### Table of energy above the bulk, minimum direct gap, effective electron mass and effective hole mass for sheets that contain oxygen

For 9 sheets that contain oxygen, the energy above the bulk, minimum direct gap, effective electron mass and effective hole mass were computed with rev-vdW-DF2, using Quantum ESPRESSO. The results are given in the table.

```
crystal           form  energy above the bulk (J/m²)  minimum direct gap (eV)  electron mass (mₑ)  hole mass (mₑ)
GeSiO3        2 layers                         0.249                      3.8               1.050            1.02
As3H5O10  single layer                         0.551                      3.3               0.711            4.01
PbC2O4    single layer                         0.489                      3.0               2.143            2.20
LiSbO2        2 layers                         0.214                      2.2               0.358            0.73
WMoO6     single layer                         0.304                      2.1               0.498            1.21
V2Sn3O8       2 layers                         0.342                      2.1               2.617            1.33
Hg2MoO4       2 layers                         0.545                      2.1               0.474            0.90
BiIO      single layer                         0.274                      1.9               0.178            0.48
Tl4O3         2 layers                         0.323                      1.1               0.341            0.74
```

Crystals with a larger effective electron mass mostly have a larger effective hole mass as well, though this is a tendency and not a strict rule. The trend does not hold for V2Sn3O8 and As3H5O10. The effective electron mass is 2.617 mₑ for V2Sn3O8 and 0.711 mₑ for As3H5O10, while the effective hole mass is 1.33 mₑ and 4.01 mₑ respectively, so the effective hole mass of V2Sn3O8 is smaller.